Table of density of states near the Fermi level and maximum atomic spin moment for 9 crystals that contain titanium. The calculations were done in VASP with LDA. Before these calculations, all structures had been relaxed with r2SCAN.

| crystal | DOS within 0.2 eV of the Fermi level (states/eV per atom) | max. spin moment of an atom (μB) |
|---|---|---|
| SrTiRu2O6 (P4/mmm) | 0.897 | 0.632 |
| Ti2MnCoSb2 (R3m) | 0.932 | 1.708 |
| Ti2FeCoSb2 (R3m) | 1.084 | 0.723 |
| TiV2RuO6 (R3) | 0.631 | 1.653 |
| TiAlCu (Imma) | 1.043 | 0.502 |
| Ti3VN4 (Pm-3m) | 0.579 | 0.326 |
| Ti3Cu4 (I4/mmm) | 0.607 | 0.201 |
| SrTiBi2O6 (P4/mmm) | 0.837 | 1.721 |
| Ti3CrCN3 (Cm) | 0.309 | 1.756 |

In this table, maximum atomic spin moment and density of states near the Fermi level don't show any clear relation. Of all crystals in the table, Ti3CrCN3 has the largest maximum atomic spin moment (1.756 μB) and Ti3Cu4 the smallest maximum atomic spin moment (0.201 μB).